**Crystals of space group P4/mmm: elastic constant C13, formation energy and density from calculation**

For 8 crystals of space group P4/mmm, the elastic constant C13, formation energy and density were calculated with PET-OMat-S in UPET, and the table gathers the results.

```
crystal    C13 (GPa)  formation energy (eV/atom)  density (g/cm³)
Zn2FeW        107.41                       0.169           10.928
Cd7Pb          31.90                       0.024            8.474
CrCuTe2        32.11                       0.018            6.976
TiAg2Au        96.11                       0.003           10.810
TaNbW2        180.48                      -0.051           15.572
Ta3NbMo4      157.59                      -0.158           12.545
Ti6AlGaC2      74.79                      -0.639            4.669
Zr3HfN4       113.17                      -1.815            8.780
```

Where the elastic constant C13 is higher, the density is usually higher too. Ti6AlGaC2 and Cd7Pb do not fit the pattern. The elastic constant C13 of Ti6AlGaC2, 74.79 GPa, is higher than that of Cd7Pb, 31.90 GPa, but its density is lower: 4.669 g/cm³ versus 8.474 g/cm³.